This table gives calculated values of the change in volume per atom, distance to the site's neighbours and gap between filled and empty levels for 16 phosphorus-doped crystals that contain oxygen, obtained with r2SCAN in the unnamed code.

| crystal | crystal structure | defect | change in volume (%) | mean distance to neighbours (Å) | gap between filled and empty levels (eV) |
|---|---|---|---|---|---|
| V2O5 | Pmmn | P-doped, cell of 28 atoms | 4.669 | 1.5113 | 0.0 |
| AgSbO3 | Fd-3m | P-doped, cell of 40 atoms | −4.176 | 1.7313 | 0.7 |
| Pb3O4 | Pbam | P-doped, cell of 28 atoms | −4.503 | 1.7574 | 0.0 |
| SrBi2O6 | P-31m | P-doped, cell of 27 atoms | 6.419 | 2.1507 | 0.0 |
| BaLa2PdO5 | P4/mbm | P-doped, cell of 36 atoms | 3.298 | 2.1707 | 0.4 |
| CaGe2O5 | Pbam | P-doped, cell of 32 atoms | 5.075 | 2.2222 | 1.1 |
| ZnAl2O4 | spinel | P-doped, cell of 28 atoms | 5.651 | 2.2621 | 0.0 |
| ZnGa2O4 | spinel | P-doped, cell of 28 atoms | 5.004 | 2.2783 | 0.0 |
| MgAl2O4 | spinel | P-doped, cell of 56 atoms | 2.669 | 2.3280 | 0.0 |
| Sr2TiO4 | I4/mmm | P-doped, cell of 35 atoms | 6.107 | 2.3910 | 1.1 |
| SrAl4O7 | C2/c | P-doped, cell of 24 atoms | 3.590 | 2.4136 | 1.2 |
| Y2O3 | Ia-3 | P-doped, cell of 40 atoms | 2.250 | 2.5723 | 1.2 |
| Ca2SnO4 | Pbam | P-doped, cell of 28 atoms | 5.500 | 2.6009 | 0.7 |
| Ba2I2O | Ibam | P-doped, cell of 50 atoms | 2.617 | 2.9926 | 0.9 |
| Sr2Ca2BiSbO | I4mm | P-doped, cell of 35 atoms | −1.932 | 3.2601 | 1.2 |
| Ca3SnO | Pm-3m | P-doped, cell of 40 atoms | −1.506 | 3.3749 | 0.0 |

The change in volume per atom is largest for P-doped SrBi2O6 (6.419 %) and smallest for P-doped Pb3O4 (−4.503 %). Knowing the change in volume per atom of a crystal in this table does not allow a useful estimate of its distance to the site's neighbours.